**Crystals that contain silicon: volume per atom and density**

Calculated values of volume per atom and density follow for 15 crystals that contain silicon. Method: PET-OMAD-S. Program: UPET. Mean atomic mass is included for reference. It is derived from the formula alone. Some of these crystals exist only on paper. Calculations like these do not show which ones can be made.

```json
[
  {"crystal": "SiPbAs2", "structure": "I-42d", "volume per atom (Å³)": 24.6, "density (g/cm³)": 6.5, "mean atomic mass (u)": 96},
  {"crystal": "HfTiSi", "structure": "P6_3/mmc", "volume per atom (Å³)": 16.4, "density (g/cm³)": 8.6, "mean atomic mass (u)": 85},
  {"crystal": "TaMoSi2Ge2", "structure": "Cm", "volume per atom (Å³)": 14.6, "density (g/cm³)": 9.1, "mean atomic mass (u)": 80},
  {"crystal": "HfTiNb2Si4", "structure": "Pm", "volume per atom (Å³)": 15.3, "density (g/cm³)": 7.1, "mean atomic mass (u)": 66},
  {"crystal": "TiWSi4", "structure": "Amm2", "volume per atom (Å³)": 13.8, "density (g/cm³)": 6.9, "mean atomic mass (u)": 57},
  {"crystal": "ZrSiGeC", "structure": "R3m", "volume per atom (Å³)": 18.3, "density (g/cm³)": 4.6, "mean atomic mass (u)": 51},
  {"crystal": "Ag2SiO3", "structure": "Cmcm", "volume per atom (Å³)": 14.2, "density (g/cm³)": 5.7, "mean atomic mass (u)": 49},
  {"crystal": "TiNiSi", "structure": "half-Heusler", "volume per atom (Å³)": 14.0, "density (g/cm³)": 5.3, "mean atomic mass (u)": 45},
  {"crystal": "Si2Ge", "structure": "I-4m2", "volume per atom (Å³)": 20.8, "density (g/cm³)": 3.4, "mean atomic mass (u)": 43},
  {"crystal": "BaSr2Al3Si3H3", "structure": "R3", "volume per atom (Å³)": 19.1, "density (g/cm³)": 3.5, "mean atomic mass (u)": 40},
  {"crystal": "CrSi", "structure": "P2_13", "volume per atom (Å³)": 11.7, "density (g/cm³)": 5.7, "mean atomic mass (u)": 40},
  {"crystal": "SnSiO4", "structure": "C2", "volume per atom (Å³)": 18.1, "density (g/cm³)": 3.2, "mean atomic mass (u)": 35},
  {"crystal": "Mg2ZnSi2", "structure": "P2/c", "volume per atom (Å³)": 18.5, "density (g/cm³)": 3.1, "mean atomic mass (u)": 34},
  {"crystal": "SiGeO4", "structure": "P6_3", "volume per atom (Å³)": 16.6, "density (g/cm³)": 2.7, "mean atomic mass (u)": 27},
  {"crystal": "SiO2", "structure": "Cmcm", "volume per atom (Å³)": 18.9, "density (g/cm³)": 1.8, "mean atomic mass (u)": 20}
]
```

In most cases, a higher density goes with a higher mean atomic mass. The trend fails for CrSi and ZrSiGeC. Of the two, CrSi has the higher density, at 5.7 g/cm³ against 4.6 g/cm³. Yet its mean atomic mass of 40 u is lower than the 51 u of ZrSiGeC.

ZrSiGeC has the heavier atoms but is still the less dense of the two. Its atoms take up more room: 18.3 Å³ per atom against 11.7 Å³ for CrSi. Density is mean atomic mass over volume per atom, so this accounts for the difference. Mean density: 7.0 g/cm³ for the 4 crystals that contain titanium, 4.5 g/cm³ for the rest. The density of TaMoSi2Ge2 is the highest in the set (9.1 g/cm³). The density of SiO2 is the lowest (1.8 g/cm³).